Table: maximum gap near the Fermi level, distance to the site's neighbours and change in volume per atom for germanium-doped crystals

What follows are 8 germanium-doped crystals with their maximum gap near the Fermi level, distance to the site's neighbours and change in volume per atom. Every value comes from our own r2SCAN calculations in VASP.

```
crystal,crystal structure,defect,max. gap near the Fermi level (eV),mean distance to neighbours (Å),change in volume (%)
MgSiO3,Cmcm,"Ge-doped, cell of 30 atoms",5.27,1.886,2.110
GaAl3N4,Cm,"Ge-doped, cell of 32 atoms",3.59,1.999,1.220
AlInCu2O4,R-3m,"Ge-doped, cell of 32 atoms",0.36,2.092,2.570
Al4C3,R-3m,"Ge-doped, cell of 28 atoms",1.00,2.137,1.101
CdSnP2,I-42d,"Ge-doped, cell of 40 atoms",0.82,2.354,-1.252
GaIn2P3,P3m1,"Ge-doped, cell of 24 atoms",0.90,2.406,-0.982
AlInAsP,R3m,"Ge-doped, cell of 28 atoms",1.22,2.531,0.867
RuSi,P2_13,"Ge-doped, cell of 32 atoms",0.25,2.741,0.603
```

The change in volume per atom ranges from −1.252 % for Ge-doped CdSnP2 up to 2.570 % for Ge-doped AlInCu2O4. If you sort by change in volume per atom, you will see the distance to the site's neighbours fall as the change in volume per atom rises for most of the crystals, though not for every one. For Ge-doped AlInAsP and Ge-doped CdSnP2 the rule breaks down. The change in volume per atom is 0.867 % for Ge-doped AlInAsP and −1.252 % for Ge-doped CdSnP2, while the distance to the site's neighbours is 2.531 Å for Ge-doped AlInAsP and 2.354 Å for Ge-doped CdSnP2, so the distance to the site's neighbours of Ge-doped AlInAsP is larger. The mean change in volume per atom is −0.456 % among the 3 crystals that contain phosphorus and 1.521 % among the rest.